The following data cover 7 crystals of two elements. Their Fermi velocity, volume per atom and formation energy were calculated with PBE, using VASP 6.6.1.

```
crystal               mean Fermi velocity (×10⁵ m/s)  volume per atom (Å³)  formation energy (eV/atom)
Be2Sn (antifluorite)                            7.00                16.366                       0.550
Mn3Sn (I4/mmm)                                  2.62                14.354                       0.038
Ga3Au (Fm-3m)                                  10.95                18.637                      -0.042
VMo (Cmmm)                                      5.07                14.611                      -0.098
TiNi (R-3m)                                     2.50                13.876                      -0.113
AlAu2 (I4/mmm)                                 11.63                16.813                      -0.324
Ni2Si (antifluorite)                            4.33                12.544                      -0.400
```

The Fermi velocity ranges from 2.50 ×10⁵ m/s for TiNi to 11.63 ×10⁵ m/s for AlAu2. On the whole, a larger volume per atom goes with a higher Fermi velocity. The tendency does not hold for Mn3Sn and Ni2Si. Here the crystal with the larger volume per atom, Mn3Sn (14.354 Å³ against 12.544 Å³), has the lower Fermi velocity (2.62 ×10⁵ m/s against 4.33 ×10⁵ m/s).